We calculated the minimum optical phonon frequency and elastic constant C44 of 11 crystals of four elements with PET-MAD-S 1.6, using UPET. The results are collected in the table.

| crystal | structure | min. optical phonon at Γ (cm⁻¹) | C44 (GPa) |
|---|---|---|---|
| CsNaGeCl6 | F-43m | 27.90 | 7.2 |
| Cs2CuBiBr6 | P4/mmm | -90.57 | 9.8 |
| In5Sb3AsP | R3m | 27.27 | 19.7 |
| Zn6TeSe2S3 | P3m1 | 33.17 | 25.5 |
| BaNaGaF6 | P312 | 45.53 | 31.8 |
| MgCu2GeSe4 | I-42m | 57.72 | 32.2 |
| Ga2SbAsN2 | P3m1 | 66.81 | 36.9 |
| Si4Ge2SnC3 | P3m1 | 55.10 | 50.2 |
| TaWMoN3 | P3m1 | 77.62 | 56.1 |
| HfNbCN | P4/mmm | 135.38 | 103.2 |
| Ti2W3CN4 | P3m1 | 76.26 | 166.7 |

The minimum optical phonon frequency ranges from -90.57 cm⁻¹ for Cs2CuBiBr6 to 135.38 cm⁻¹ for HfNbCN. As a rule, the elastic constant C44 is higher where the minimum optical phonon frequency is higher, though the rule is not strict. Compare CsNaGeCl6 with Cs2CuBiBr6. The minimum optical phonon frequency of CsNaGeCl6 is higher (27.90 cm⁻¹ against -90.57 cm⁻¹), while its elastic constant C44 is lower (7.2 GPa against 9.8 GPa), contrary to the tendency. The 4 crystals that contain nitrogen have a mean minimum optical phonon frequency of 89.02 cm⁻¹. For the others, the mean is 22.30 cm⁻¹. Although TaWMoN3 and Ti2W3CN4 agree closely in minimum optical phonon frequency (77.62 cm⁻¹, 76.26 cm⁻¹), they differ clearly in elastic constant C44 (56.1 GPa, 166.7 GPa).

If the table shows a negative phonon frequency, that frequency is in fact imaginary. The structure is then not stable in this form.